I run SCAN calculations in GPAW 26.7.0 for 13 crystals of four elements, and the table shows the resulting minimum direct gaps. For the structures, I rely on relaxations done with PBE before the present calculations. The column with the mean atomic mass needs no calculation beyond the formula.

<table>
<tr><th>crystal</th><th>structure</th><th>mean atomic mass (u)</th><th>minimum direct gap (eV)</th></tr>
<tr><td>MgZn2HgS4</td><td>P3m1</td><td>60.5</td><td>1.3</td></tr>
<tr><td>KAg2SbS4</td><td>I-42m</td><td>63.1</td><td>1.3</td></tr>
<tr><td>BaSrTi2O6</td><td>Fm-3m</td><td>41.7</td><td>2.2</td></tr>
<tr><td>Sr2TaAlO6</td><td>P4/mmm</td><td>47.9</td><td>2.0</td></tr>
<tr><td>BeCdTeSe</td><td>P3m1</td><td>82.0</td><td>1.6</td></tr>
<tr><td>Cs2SnPbI6</td><td>P4/mmm</td><td>135.3</td><td>1.0</td></tr>
<tr><td>Lu3CuTe2S3</td><td>P-62m</td><td>104.4</td><td>1.8</td></tr>
<tr><td>AlGaCu2O4</td><td>P-3m1</td><td>36.0</td><td>2.4</td></tr>
<tr><td>AlGaInN3</td><td>Cm</td><td>42.3</td><td>1.6</td></tr>
<tr><td>Sc2AlGaO6</td><td>R3</td><td>28.3</td><td>5.1</td></tr>
<tr><td>Al2GaInN4</td><td>Pm</td><td>36.8</td><td>2.0</td></tr>
<tr><td>AlInAsP</td><td>Pmm2</td><td>61.9</td><td>1.3</td></tr>
<tr><td>SrCaHf2O6</td><td>P4/mmm</td><td>58.1</td><td>4.5</td></tr>
</table>

I see a tendency for the minimum direct gap to be smaller in crystals whose mean atomic mass is higher. Lu3CuTe2S3 and MgZn2HgS4 go against this: Lu3CuTe2S3 has the higher mean atomic mass (104.4 u against 60.5 u), yet its minimum direct gap is larger, 1.8 eV against 1.3 eV.